Calculations with rev-vdW-DF2 in VASP give the volume per atom and density of 10 crystals of two elements. The table collects the results.

\begin{tabular}{lrrr}
\hline
crystal & structure & volume per atom (Å³) & density (g/cm³) \\
\hline
TiTe3 & P2\_1/m & 26.9 & 6.65 \\
Cd2Pd & I4/mmm & 18.5 & 9.93 \\
MoTe2 & Pa-3 & 25.3 & 7.67 \\
CuS & P6\_3/mmc & 16.9 & 4.68 \\
GeAs & C2/m & 23.4 & 5.23 \\
GeTe & wurtzite & 34.2 & 4.86 \\
ReTe2 & R3m & 26.0 & 9.39 \\
WS2 & Pa-3 & 17.1 & 8.03 \\
AuPd2 & fluorite & 19.1 & 11.88 \\
FeNi2 & I4/mmm & 10.9 & 8.82 \\
\hline
\end{tabular}

At the top of the range lies AuPd2, with a density of 11.88 g/cm³. At the bottom lies CuS, with 4.68 g/cm³. No clear connection between the volume per atom and the density can be seen here. The density of a crystal follows from two quantities. One is the mean atomic mass, the other the volume per atom. Their quotient, in u per Å³, times 1.6605 gives g/cm³. In volume per atom, CuS and WS2 are nearly alike, at 16.9 Å³ and 17.1 Å³. In density they differ clearly, at 4.68 g/cm³ and 8.03 g/cm³.